Below are mean nearest-neighbour distance and density of states near the Fermi level for 9 crystals of space group Amm2. All numbers come from our own r2SCAN calculations in the unnamed plane-wave code.

```
crystal	mean nearest-neighbour distance (Å)	DOS within 0.2 eV of the Fermi level (states/eV per atom)
Hf2TiMoN2	2.10	0.48
MgCuH3F	1.76	0.07
TaW2CN2	2.19	0.34
Ga3InAsN3	2.03	0.06
ZrMo3CN3	2.13	0.50
LiY3Mg3Ag2	2.92	0.86
Cu5RhMo2	2.55	0.72
K2TiTeO6	2.02	0.05
CaGeSnPb5O2	2.54	0.19
```

We see a general tendency for a larger mean nearest-neighbour distance to go with a higher density of states near the Fermi level. Compare CaGeSnPb5O2 with Hf2TiMoN2: the mean nearest-neighbour distance of CaGeSnPb5O2 is larger (2.54 Å against 2.10 Å), and still its density of states near the Fermi level is lower, at 0.19 states/eV per atom against 0.48 states/eV per atom. The mean nearest-neighbour distance spans from 1.76 Å for MgCuH3F to 2.92 Å for LiY3Mg3Ag2.